## Results for films with (11-20) faces that contain titanium: mean nearest-neighbour distance, work function and density of states near the Fermi level

Calculated values of mean nearest-neighbour distance, work function and density of states near the Fermi level are given for 11 films with (11-20) faces that contain titanium. All calculations were carried out in Quantum ESPRESSO 7.5 at the PBEsol level.

```
crystal             crystal structure                    film  mean nearest-neighbour distance (Å)  work function (eV)  DOS within 0.2 eV of the Fermi level (states/eV per atom)
TiCrSb2(11-20)                  P-3m1                   6.1 Å                                2.682                 4.3                                                       0.65
Ti(11-20)                      P6/mmm                  11.3 Å                                2.631                 4.5                                                       1.42
TiTaAlSi(11-20)                     –  7 Å, Al at the surface                                2.508                 3.7                                                       0.92
Ti2Co2NiSi4(11-20)               P3m1                   7.5 Å                                2.299                 4.3                                                       0.72
Ti4AlCdC2(11-20)                P-6m2                   7.6 Å                                2.228                 3.4                                                       0.85
Ti4AlCoN2(11-20)                P-6m2                   5.9 Å                                2.110                 3.3                                                       0.71
ZrTi2CN2(11-20)                  P3m1                   4.6 Å                                2.070                 3.5                                                       0.36
TiNbCN(11-20)                    P3m1                   7.4 Å                                2.057                 3.7                                                       0.61
Ti2CN(11-20)                     R-3m                   9.0 Å                                2.047                 3.7                                                       0.45
Ti2CO(11-20)                     R-3m                   7.5 Å                                2.035                 3.3                                                       0.46
Ti4C3N(11-20)                    R-3m                   6.0 Å                                1.996                 3.6                                                       0.46
```

The highest density of states near the Fermi level in the table is found for Ti(11-20) (1.42 states/eV per atom), the lowest for ZrTi2CN2(11-20) (0.36 states/eV per atom). The mean nearest-neighbour distance and the density of states near the Fermi level largely increase together: the higher the density of states near the Fermi level, the larger the mean nearest-neighbour distance in most cases. An exception to this tendency is Ti4AlCdC2(11-20): its density of states near the Fermi level is higher than that of TiCrSb2(11-20) (0.85 states/eV per atom against 0.65 states/eV per atom), yet its mean nearest-neighbour distance is smaller (2.228 Å against 2.682 Å). A further exception is found for Ti2CO(11-20) and ZrTi2CN2(11-20): the density of states near the Fermi level of Ti2CO(11-20) is higher (0.46 states/eV per atom against 0.36 states/eV per atom), yet its mean nearest-neighbour distance is smaller (2.035 Å against 2.070 Å). Of the crystals listed, 6 contain carbon. Their mean density of states near the Fermi level is 0.53 states/eV per atom, against 0.88 states/eV per atom for the remaining entries.